For 9 point defects in crystals that contain barium, the distance to the site's neighbours and change in volume per atom were calculated with PET-OMat-S using UPET 0.3.1 and are given below.

```
crystal      crystal structure                                                               defect  mean distance to neighbours (Å)  change in volume (%)
BaSrZrHfO6                 I-4                                           Nb-doped, cell of 40 atoms                            2.050                −0.549
Ba2ZrTiO6                 P4mm                                            F-doped, cell of 40 atoms                            2.283                −0.192
BaAl9Fe2                P6/mmm                                           Ni-doped, cell of 24 atoms                            2.503                −0.535
BaMg4Si3                P4/mmm                                                             8.33% Ge                            2.526                 0.293
Ba3Zn2Au2P4              P-3m1                                           Ag-doped, cell of 44 atoms                            2.672                 0.178
BaAl4                   I4/mmm  Ga-doped, +1.5% biaxial strain in the (001) plane, cell of 25 atoms                            2.705                −0.252
BaCaTi2O6                 Amm2                                           Pb-doped, cell of 40 atoms                            2.873                −0.503
BaMg2Ge2                I4/mmm                                           Pb-doped, cell of 25 atoms                            2.999                 2.217
Ba2NaOsO6                Fm-3m                                           Rb-doped, cell of 40 atoms                            3.047                 0.529
```

In general, the change in volume per atom is larger where the distance to the site's neighbours is larger. Pb-doped BaCaTi2O6 and BaMg4Si3 with 8.33% Ge run against this tendency. The distance to the site's neighbours is 2.873 Å for Pb-doped BaCaTi2O6 and 2.526 Å for BaMg4Si3 with 8.33% Ge, but the change in volume per atom of Pb-doped BaCaTi2O6, −0.503 %, is smaller than that of BaMg4Si3 with 8.33% Ge, 0.293 %. Among these crystals, the distance to the site's neighbours is largest for Rb-doped Ba2NaOsO6, at 3.047 Å, and smallest for Nb-doped BaSrZrHfO6, at 2.050 Å.